The table lists the maximum shift of a host atom, outward shift of the neighbours and defect formation energy of 11 point defects in crystals that contain sulfur. All values come from calculations with PBE+D3(BJ) in the unnamed code.

| crystal | crystal structure | defect | max. shift of a host atom (Å) | mean outward shift of neighbours (Å) | defect formation energy (eV) |
|---|---|---|---|---|---|
| Zr2SeS3 | P3m1 | Se-on-S antisite (site 3 of 3), cell of 54 atoms | 0.0 | 0.032 | 0.546 |
| NbMoSe2S2 | P3m1 | Nb-on-Mo antisite, cell of 24 atoms | 0.0 | 0.030 | -0.591 |
| NbMoS4 | P-6m2 | Mo vacancy, −1.2% biaxial strain in the (0001) plane, cell of 23 atoms | 0.0 | 0.024 | 6.902 |
| ZrHf3Se3S5 | Cm | Zr-on-Hf antisite (next to 5 S and 1 Se), cell of 24 atoms | 0.0 | 0.015 | 0.024 |
| ReMo3S8 | Imm2 | Re-on-Mo antisite (site 1 of 2), cell of 24 atoms | 0.1 | -0.008 | 1.705 |
| Hf2TeSe2S | P3m1 | Se-on-Te antisite, cell of 24 atoms | 0.0 | -0.041 | -0.770 |
| Mo2Te2SeS | P3m1 | Te vacancy (site 2 of 2), cell of 23 atoms | 0.1 | -0.048 | 2.534 |
| Hf2Se3S | P3m1 | S-on-Hf antisite (next to 6 Se), cell of 24 atoms | 0.1 | -0.105 | 5.275 |
| Hf4TiSe8S2 | P3m1 | S-on-Hf antisite (site 1 of 4), cell of 45 atoms | 0.1 | -0.121 | 5.205 |
| Ga3InSe2S2 | P3m1 | S vacancy (next to 3 Ga), cell of 31 atoms | 0.1 | -0.128 | 3.374 |
| In6Se5S | Cm | Se vacancy (site 1 of 5), cell of 35 atoms | 0.4 | -0.315 | 2.172 |

No crystal here exceeds the Se-on-S antisite in Zr2SeS3 in outward shift of the neighbours (0.032 Å), and none falls below the Se vacancy in In6Se5S (-0.315 Å). The table shows a tendency for the maximum shift of a host atom to be smaller when the outward shift of the neighbours is larger. Compared with the Se-on-Te antisite in Hf2TeSe2S, the Re-on-Mo antisite in ReMo3S8 has a larger outward shift of the neighbours (-0.008 Å against -0.041 Å) and still a maximum shift of a host atom that is larger (0.1 Å against 0.0 Å). The 4 crystals that contain molybdenum have a mean outward shift of the neighbours of -0.001 Å, the others a mean of -0.095 Å. The defects are neutral, and their energies refer to atoms exchanged with the pure elements.